Calculated values of band gap, electron affinity and ionisation energy for 7 films with (100) faces follow. Method: LDA. Program: SIESTA. The structures used here were first relaxed with PBE.

| crystal | crystal structure | film | band gap (eV) | electron affinity (eV) | ionisation energy (eV) |
|---|---|---|---|---|---|
| ZnHg2Te2Se(100) | I-4m2 | 6.7 Å | 1.0 | 4.33 | 5.339 |
| ZnCd4Te5(100) | Imm2 | 4.6 Å | 2.2 | 3.41 | 5.573 |
| GaAlAs2(100) | Pmn2_1 | 4.1 Å | 1.9 | 3.83 | 5.728 |
| AlGaO3(100) | C2/m | 17.7 Å | 2.9 | 4.36 | 7.209 |
| Ge3Sn(100) | Pmn2_1 | 8.4 Å, H-capped | 1.1 | 3.71 | 4.803 |
| YZnAsO(100) | P4/nmm | 5.9 Å | 0.5 | 3.12 | 3.572 |
| Zn4CdS5(100) | I-4m2 | 3.9 Å | 2.6 | 3.56 | 6.206 |

In most cases, the band gap is larger where the ionisation energy is higher. ZnHg2Te2Se(100) runs against this: its ionisation energy is higher than that of Ge3Sn(100) (5.339 eV against 4.803 eV), yet its band gap is smaller (1.0 eV against 1.1 eV). The largest band gap belongs to AlGaO3(100), at 2.9 eV. The smallest band gap belongs to YZnAsO(100), at 0.5 eV.